Calculated minimum optical phonon frequency and volume per atom for crystals of four elements

The table below covers 9 crystals of four elements. Its columns give the minimum optical phonon frequency and volume per atom. None of these values was measured. They come from SevenNet-0 calculations in SevenNet. Mean atomic mass comes straight from the chemical formula, not from the calculations.

| crystal | structure | min. optical phonon at Γ (cm⁻¹) | mean atomic mass (u) | volume per atom (Å³) |
|---|---|---|---|---|
| SrHfAl2O6 | I-42m | −220 | 42 | 10.33 |
| Sr2CrPbO6 | Fm-3m | −178 | 53 | 13.63 |
| YAg2AuCl6 | Fm-3m | −103 | 71 | 29.18 |
| KSrZr2O6 | P4/mmm | −81 | 41 | 14.99 |
| Au2PbSbP | Amm2 | −39 | 151 | 26.50 |
| Ba2LaRuO6 | R-3 | 22 | 61 | 16.14 |
| LiNbSO2 | Cc | 41 | 33 | 14.01 |
| NiPd2IrGe2 | P2_1/m | 50 | 102 | 14.86 |
| ScCN2F | Cmcm | 70 | 21 | 10.90 |

Knowing the minimum optical phonon frequency of a crystal in this table does not tell you much about its mean atomic mass. The 3 crystals that contain strontium have a mean minimum optical phonon frequency of −160 cm⁻¹. For the others the mean is 7 cm⁻¹. Of all crystals here, ScCN2F has the highest minimum optical phonon frequency: 70 cm⁻¹. SrHfAl2O6 has the lowest minimum optical phonon frequency: −220 cm⁻¹.

How should we read a negative phonon frequency? By convention it marks an imaginary frequency. So a negative entry in this table means the structure is unstable in its present form.